Films with (0001) faces: net spin moment per atom, density of states near the Fermi level and work function

For 6 films with (0001) faces, the net spin moment per atom, density of states near the Fermi level and work function were calculated in the unnamed code at the r2SCAN level and are listed in the table.

```
crystal         crystal structure                     film  net moment per atom (μB)  DOS within 0.2 eV of the Fermi level (states/eV per atom)  work function (eV)
Ni(0001)                     R-3m                   12.0 Å                      0.76                                                       1.00                4.87
Co(0001)                      hcp                    6.0 Å                      1.85                                                       1.00                5.08
Fe2Co3(0001)                    –  10 Å, Fe at the surface                      2.20                                                       0.99                5.06
Co3Rh2(0001)                    –  10 Å, Rh at the surface                      1.44                                                       0.92                5.05
InNi3(0001)              P6_3/mmc                   10.4 Å                      0.31                                                       0.89                4.71
ZrFe6Ge4(0001)               R-3m                   13.1 Å                      1.51                                                       0.44                5.15
```

There is a general tendency for the work function to be larger in crystals where the net spin moment per atom is larger. Fe2Co3(0001) goes against this tendency. Its net spin moment per atom is larger than that of ZrFe6Ge4(0001) (2.20 μB against 1.51 μB), yet its work function is smaller (5.06 eV against 5.15 eV).